For 10 crystals of space group P-3m1, the density, band gap and mean nearest-neighbour distance were calculated with LAK, using VASP, and are given in the following table. Mean atomic masses are included for reference. They are fixed by the formula and are not calculated quantities.

```json
[
  {"crystal": "Sc2O3", "density (g/cm³)": 4.03, "band gap (eV)": 4.050, "mean atomic mass (u)": 27.58, "mean nearest-neighbour distance (Å)": 2.1236},
  {"crystal": "Si5Ge", "density (g/cm³)": 2.82, "band gap (eV)": 0.832, "mean atomic mass (u)": 35.51, "mean nearest-neighbour distance (Å)": 2.3775},
  {"crystal": "SrAl2Si2", "density (g/cm³)": 2.88, "band gap (eV)": 0.000, "mean atomic mass (u)": 39.55, "mean nearest-neighbour distance (Å)": 2.6647},
  {"crystal": "Sc2InN3", "density (g/cm³)": 5.63, "band gap (eV)": 1.621, "mean atomic mass (u)": 41.13, "mean nearest-neighbour distance (Å)": 2.2817},
  {"crystal": "VMoC2", "density (g/cm³)": 6.99, "band gap (eV)": 0.000, "mean atomic mass (u)": 42.73, "mean nearest-neighbour distance (Å)": 2.1531},
  {"crystal": "Ni2RuSi6", "density (g/cm³)": 5.16, "band gap (eV)": 0.000, "mean atomic mass (u)": 43.00, "mean nearest-neighbour distance (Å)": 2.3618},
  {"crystal": "Mg3As2", "density (g/cm³)": 3.46, "band gap (eV)": 1.578, "mean atomic mass (u)": 44.55, "mean nearest-neighbour distance (Å)": 2.6730},
  {"crystal": "Ce2HfO6", "density (g/cm³)": 7.99, "band gap (eV)": 1.820, "mean atomic mass (u)": 61.64, "mean nearest-neighbour distance (Å)": 2.2562},
  {"crystal": "Sr3SeO2", "density (g/cm³)": 4.77, "band gap (eV)": 2.272, "mean atomic mass (u)": 62.30, "mean nearest-neighbour distance (Å)": 2.7416},
  {"crystal": "CrRe2", "density (g/cm³)": 16.53, "band gap (eV)": 0.000, "mean atomic mass (u)": 141.47, "mean nearest-neighbour distance (Å)": 2.6671}
]
```

Averaged over the 3 crystals that contain oxygen, the band gap is 2.714 eV, compared with 0.576 eV for the others. No systematic dependence of the band gap on the mean nearest-neighbour distance can be discerned among the crystals listed.